## Results: density and volume per atom for crystals that contain oxygen

The table below lists the density and volume per atom of 9 crystals that contain oxygen, which I calculated with PBE in VASP. The mean atomic mass column comes straight from the formula, not from the calculations.

```
crystal,mean atomic mass (u),density (g/cm³),volume per atom (Å³)
Pb2O (Pn-3m),143.5,8.707,27.36
LaHfO (Cmmm),111.1,9.353,19.73
Sr2TeO (P-6m2),79.7,4.911,26.95
Zn5BiO (P4),78.8,6.967,18.79
TaBiO4 (Cmcm),75.7,8.605,14.60
Cd4O3 (I4/mmm),71.1,7.611,15.51
CdSb2O4 (P-1),60.0,5.833,17.08
MgCd2O3 (P-3m1),49.5,6.594,12.47
Li2NbO6 (P-3m1),22.5,2.771,13.50
```

Of all entries, Pb2O comes out with the largest volume per atom (27.36 Å³). The smallest volume per atom is that of MgCd2O3, at 12.47 Å³. Sorting by volume per atom roughly sorts by mean atomic mass too, since larger volumes per atom tend to come with higher mean atomic masses. One pair that does not fit is CdSb2O4 (volume per atom 17.08 Å³, mean atomic mass 60.0 u) and TaBiO4 (volume per atom 14.60 Å³, mean atomic mass 75.7 u). The volume per atom of CdSb2O4 is larger, and still its mean atomic mass is lower. Taking only the 3 crystals that contain cadmium, I get a mean volume per atom of 15.02 Å³, against 20.16 Å³ for all other entries. Pb2O and Sr2TeO have nearly the same volume per atom (27.36 Å³ and 26.95 Å³) but clearly different mean atomic masses: 143.5 u and 79.7 u.